## Crystals that contain cadmium: elastic constant C33 and maximum zone-centre phonon frequency without LO shift

Here are 18 crystals that contain cadmium with their elastic constant C33 and maximum zone-centre phonon frequency without LO shift. The values were calculated with PET-OMat-S, using UPET.

| crystal | C33 (GPa) | max. phonon at Γ, no LO shift (cm⁻¹) |
|---|---|---|
| MgCdSnS3 (P3m1) | 107.2 | 277.20 |
| ZrCdSbN (P3m1) | 90.9 | 679.40 |
| Cd5Hg2TeS6 (R3m) | 81.6 | 279.53 |
| Mg4CdS5 (P3m1) | 83.2 | 385.73 |
| MgBeCd2S4 (P3m1) | 116.0 | 587.86 |
| Mg2CdCo3O6 (P3m1) | 259.9 | 579.08 |
| Mg2Cd4Te3S3 (P3m1) | 71.1 | 292.69 |
| CrCdS2 (R3m) | 82.0 | 286.41 |
| MgCd4Te4Se (R3m) | 60.4 | 256.99 |
| Ti4AlCdC2 (P-6m2) | 246.2 | 644.38 |
| Cd2SbBr (R-3m) | 51.3 | 112.66 |
| YCd2Si2 (P-3m1) | 101.1 | 271.53 |
| BeCdSi2P4 (I-4) | 126.0 | 516.65 |
| Cd4Hg2Se3S3 (P3m1) | 79.0 | 262.03 |
| HfCdSbN (P3m1) | 82.2 | 700.11 |
| Cd2TeSe (P-4m2) | 50.2 | 153.38 |
| Cd4SnSe5 (R-3m) | 83.6 | 157.32 |
| Cd2SbCl (R-3m) | 43.0 | 121.50 |

The maximum zone-centre phonon frequency without LO shift ranges from 112.66 cm⁻¹ for Cd2SbBr up to 700.11 cm⁻¹ for HfCdSbN. There is a tendency for a higher maximum zone-centre phonon frequency without LO shift to go with a higher elastic constant C33. It is a tendency, not a strict rule. The tendency does not hold for Mg2Cd4Te3S3 and Cd4SnSe5. Although Mg2Cd4Te3S3 has a higher maximum zone-centre phonon frequency without LO shift (292.69 cm⁻¹ against 157.32 cm⁻¹), its elastic constant C33 (71.1 GPa) is lower than that of Cd4SnSe5 (83.6 GPa). MgBeCd2S4 and Mg2CdCo3O6 have nearly the same maximum zone-centre phonon frequency without LO shift (587.86 cm⁻¹ and 579.08 cm⁻¹), but their elastic constant C33 differs clearly: 116.0 GPa against 259.9 GPa.